The table lists 12 crystals of three elements with their basal-plane phonon-limited resistivity at 300 K and Drude plasma energy. All values come from PBEsol calculations run in the unnamed code.

```
crystal	structure	basal-plane phonon-limited resistivity at 300 K (μΩ cm)	Drude plasma energy (eV)
TiTaCu	P4/nmm	18.0	5.25
Ti2NiMo	P4/mmm	26.9	4.51
Y3Mg2Sn	P-3m1	66.7	2.49
TaNbMo	P3m1	9.7	7.60
YTiGe	P4/nmm	46.5	2.50
ZrHfC2	P-6m2	14.3	4.06
YHfN2	R-3m	11.2	6.42
ZrWC2	P-6m2	30.6	3.48
LaAlGa	P-6m2	34.8	3.70
Hf2Al3Ni	R-3m	44.4	3.60
Lu2Y2O	P4/mmm	51.7	3.54
TiAl2Ru3	P-3m1	14.1	4.55
```

Now compare the basal-plane phonon-limited resistivity at 300 K with the Drude plasma energy. Crystals whose basal-plane phonon-limited resistivity at 300 K is higher mostly have a lower Drude plasma energy. This is a tendency, not a strict rule. Compare Hf2Al3Ni with ZrWC2. The basal-plane phonon-limited resistivity at 300 K is 44.4 μΩ cm for Hf2Al3Ni and 30.6 μΩ cm for ZrWC2. The Drude plasma energy is 3.60 eV for Hf2Al3Ni and 3.48 eV for ZrWC2. So here the trend breaks, since the Drude plasma energy of Hf2Al3Ni is higher. 4 of the crystals contain yttrium. Their average basal-plane phonon-limited resistivity at 300 K comes to 44.0 μΩ cm. The other crystals average 24.1 μΩ cm.